Table of computed Fermi velocity, maximum zone-centre phonon frequency without LO shift and lattice parameter a for crystals with the rock-salt structure

The table lists the Fermi velocity, maximum zone-centre phonon frequency without LO shift and lattice parameter a of 13 crystals with the rock-salt structure. We calculate all values with LDA in Quantum ESPRESSO.

| crystal | mean Fermi velocity (×10⁵ m/s) | max. phonon at Γ, no LO shift (cm⁻¹) | a (Å) |
|---|---|---|---|
| YBi | 7.575 | 151.6 | 6.177 |
| LaTe | 6.921 | 161.2 | 6.343 |
| ScBi | 6.553 | 203.3 | 5.869 |
| ZrSb | 6.136 | 211.7 | 5.734 |
| YSe | 8.907 | 220.0 | 5.643 |
| YS | 9.230 | 308.8 | 5.416 |
| CuO | 4.918 | 396.6 | 4.126 |
| MoC | 6.027 | 414.8 | 4.313 |
| TaN | 10.594 | 429.8 | 4.337 |
| HfB | 7.013 | 477.9 | 4.743 |
| ZrN | 10.586 | 514.0 | 4.525 |
| TiN | 7.431 | 554.5 | 4.173 |
| VB | 4.438 | 663.0 | 4.211 |

The entries do not reveal a consistent dependence of the Fermi velocity on the lattice parameter a. Averaged over the 3 crystals that contain nitrogen, the Fermi velocity is 9.537 ×10⁵ m/s. The other crystals give a mean of 6.772 ×10⁵ m/s. Although the lattice parameter a of CuO (4.126 Å) is close to that of TiN (4.173 Å), their Fermi velocity differs clearly, at 4.918 ×10⁵ m/s and 7.431 ×10⁵ m/s. Of all entries, TaN shows the highest Fermi velocity, at 10.594 ×10⁵ m/s, while VB shows the lowest Fermi velocity, at 4.438 ×10⁵ m/s.